**Calculated density and minimum optical phonon frequency for crystals that contain hydrogen**

The table below lists the density and minimum optical phonon frequency of 10 crystals that contain hydrogen. All values were calculated with PET-OMat-S in UPET.

```
crystal,structure,density (g/cm³),min. optical phonon at Γ (cm⁻¹)
SrHfH6,R-3m,6.657,-544.91
CaLiTiH6,F-43m,1.599,-422.94
ZrGeH3,Cmcm,5.332,-193.66
Ca3ReH7,P6_3/mmc,3.620,-105.42
CsSrH3,cubic perovskite,3.180,57.00
SrSbH,R3m,4.349,96.00
BaYSiH,P-6m2,4.200,101.56
BaInCuH6,F-43m,4.514,122.11
MnMoH,P3m1,8.748,152.51
TiNbH4,R-3m,5.258,162.28
```

MnMoH had the highest density of all the crystals, 8.748 g/cm³, whereas the density of CaLiTiH6 was the lowest, 1.599 g/cm³. Within this set of crystals, density and minimum optical phonon frequency showed no clear connection. ZrGeH3 and TiNbH4 had almost the same density (5.332 g/cm³ and 5.258 g/cm³), but their minimum optical phonon frequency differed clearly, at -193.66 cm⁻¹ and 162.28 cm⁻¹. In the table of phonon frequencies, a negative value stood for an imaginary frequency, which meant that the structure was not stable in this form.